**Values of electron affinity, band gap and ionisation energy calculated for films with (0001) faces**

The 8 films with (0001) faces in the table were treated with SCAN in VASP, and their electron affinity, band gap and ionisation energy are given as calculated. Before these calculations, the geometries were relaxed with PBE.

| crystal | crystal structure | film | electron affinity (eV) | band gap (eV) | ionisation energy (eV) |
|---|---|---|---|---|---|
| SnO2(0001) | P3_221 | 10.6 Å | 5.77 | 2.077 | 7.843 |
| Te(0001) | P3_121 | 6.0 Å | 5.30 | 0.499 | 5.797 |
| Ge3N4(0001) | P6_3/m | 7.8 Å | 5.29 | 0.915 | 6.209 |
| Si3N4(0001) | P6_3/m | 4.4 Å | 4.62 | 1.454 | 6.072 |
| SiO2(0001) | P3_121 | 9.2 Å | 4.62 | 4.128 | 8.744 |
| Ga2O3(0001) | – | 9 Å, Ga at the surface | 4.06 | 3.172 | 7.228 |
| Si(0001) | P6_3/mmc | 19.1 Å, H-capped | 3.83 | 0.874 | 4.701 |
| Al2O3(0001) | R-3c | 4.4 Å | 1.94 | 3.946 | 5.884 |

The band gap ranges from 0.499 eV for Te(0001) to 4.128 eV for SiO2(0001). Crystals with a higher ionisation energy tend to have a larger band gap as well.

SnO2(0001) is an exception: its ionisation energy is higher than that of Al2O3(0001) (7.843 eV against 5.884 eV), yet its band gap is smaller (2.077 eV against 3.946 eV). A mean band gap of 3.331 eV is found for the 4 crystals that contain oxygen, compared with 0.935 eV for all others.